Calculated maximum atomic spin moment and defect formation energy are given below for 6 molybdenum vacancies. All values were obtained with PBE using VASP.

```
crystal,crystal structure,defect,max. spin moment of an atom (μB),defect formation energy (eV)
KAlMo2O8,P-3m1,"Mo vacancy, cell of 35 atoms",0.715,12.10
Cs2MoCl6,Fm-3m,"Mo vacancy, cell of 35 atoms",0.758,6.61
Ba2CaMoO6,I4/m,"Mo vacancy, cell of 39 atoms",0.775,16.97
TaCo6Mo,P4/mmm,"Mo vacancy, cell of 31 atoms",0.993,2.94
IrMo3O8,R-3,"Mo vacancy, cell of 23 atoms",1.008,2.52
MoSnO4,Cmmm,"Mo vacancy, cell of 23 atoms",1.415,2.16
```

The highest defect formation energy here belongs to the Mo vacancy in Ba2CaMoO6 (16.97 eV), and the lowest to the Mo vacancy in MoSnO4 (2.16 eV). On the whole, the maximum atomic spin moment tends to be smaller where the defect formation energy is higher. The tendency does not hold for the Mo vacancy in Ba2CaMoO6 and the Mo vacancy in KAlMo2O8. Although the Mo vacancy in Ba2CaMoO6 has a higher defect formation energy (16.97 eV, against 12.10 eV for the Mo vacancy in KAlMo2O8), its maximum atomic spin moment of 0.775 μB is larger than the 0.715 μB of the Mo vacancy in KAlMo2O8.

Defect energies are given for neutral defects, with atoms exchanged with the pure elements.